Films that contain arsenic: electron affinity and mean nearest-neighbour distance

Calculations with PBEsol in VASP 6.6.1 gave the electron affinity and mean nearest-neighbour distance of 15 films that contain arsenic. The table shows the results.

| crystal | crystal structure | film | electron affinity (eV) | mean nearest-neighbour distance (Å) |
|---|---|---|---|---|
| Ga2AsP(100) | P-4m2 | 9.8 Å | 4.3 | 2.3737 |
| AlGaSbAs(11-20) | R3m | 4.2 Å | 3.8 | 2.4606 |
| Ga2InAs2P(100) | I-4m2 | 6.1 Å | 4.9 | 2.4458 |
| Ga3SbAsP(010) | Imm2 | 8.1 Å | 4.1 | 2.4286 |
| GaIn4As4P(100) | I-4m2 | 8.4 Å | 4.1 | 2.5442 |
| MgAs2O6(100) | P4_2/mnm | 4.5 Å | 5.9 | 1.7792 |
| In2SbAs(11-20) | P3m1 | 4.4 Å | 3.6 | 2.6382 |
| GaInSbAs(11-20) | P3m1 | 6.5 Å | 4.4 | 2.5356 |
| Ga4SbAsN2(11-20) | – | 7 Å, Sb at the surface | 4.2 | 2.0533 |
| Al2Ga3Sb3As2(010) | Cm | 4.2 Å | 3.8 | 2.4749 |
| Al4GaAsP4(010) | Cm | 5.8 Å | 5.2 | 2.3512 |
| InAs(001) | Pa-3 | 3.7 Å | 3.7 | 2.5912 |
| Al3AsPN(11-20) | P3m1 | 5.5 Å | 4.7 | 2.1123 |
| AlGa2As2P(010) | Cm | 5.9 Å | 5.0 | 2.3809 |
| NaMgAs(100) | P4/nmm | 10.9 Å | 3.5 | 2.7170 |

Of all crystals here, MgAs2O6(100) has the largest electron affinity, with 5.9 eV. At the other end is NaMgAs(100), with 3.5 eV. Crystals with a larger mean nearest-neighbour distance mostly have a smaller electron affinity. Ga2InAs2P(100) and Ga4SbAsN2(11-20) go against this trend. Ga2InAs2P(100) has the larger mean nearest-neighbour distance of the two, 2.4458 Å against 2.0533 Å. Yet its electron affinity is larger: 4.9 eV against 4.2 eV.